# Young's modulus, Poisson's ratio, longitudinal speed of sound and transverse speed of sound of crystals of space group Pmmm

Given below are Young's modulus, Poisson's ratio, longitudinal speed of sound and transverse speed of sound of 12 crystals of space group Pmmm, as calculated with PBEsol using VASP.

```
crystal     Young's modulus (GPa)  Poisson's ratio  longitudinal speed of sound (km/s)  transverse speed of sound (km/s)
HfNbB4                      562.3            0.170                                 8.1                             5.093
Sc3AlN4                     393.4            0.202                                10.1                             6.180
CoNiRu2                     387.5            0.279                                 6.6                             3.676
YSc2AlN4                    340.3            0.222                                 9.0                             5.388
YSc2InN4                    293.7            0.243                                 7.7                             4.487
YSc2GaN4                    290.8            0.255                                 8.0                             4.611
YScIn2N4                    279.3            0.233                                 6.9                             4.068
SiGeSn2O8                   271.8            0.290                                 7.6                             4.143
HfGeSn2O8                   248.5            0.298                                 6.7                             3.612
NiCuPd4Sn2                  162.6            0.344                                 4.8                             2.347
Li5MoAsPN                   133.5            0.231                                 6.5                             3.867
TiPdSi2                      69.3            0.430                                 5.6                             1.959
```

Where the Young's modulus is higher, the longitudinal speed of sound is usually higher as well. The trend is not followed by CoNiRu2 and YSc2GaN4. The Young's modulus of CoNiRu2 is higher (387.5 GPa, against 290.8 GPa for YSc2GaN4), while the longitudinal speed of sound of CoNiRu2, at 6.6 km/s, is lower than the 8.0 km/s of YSc2GaN4. The Young's modulus goes up at some steps and down at others as one element moves down its group: YSc2AlN4 340.3 GPa, YSc2GaN4 290.8 GPa, YSc2InN4 293.7 GPa. With almost equal Young's modulus, 393.4 GPa for Sc3AlN4 and 387.5 GPa for CoNiRu2, the two still differ clearly in longitudinal speed of sound (10.1 km/s and 6.6 km/s). HfNbB4 has the highest Young's modulus in the table, at 562.3 GPa. TiPdSi2 has the lowest, at 69.3 GPa.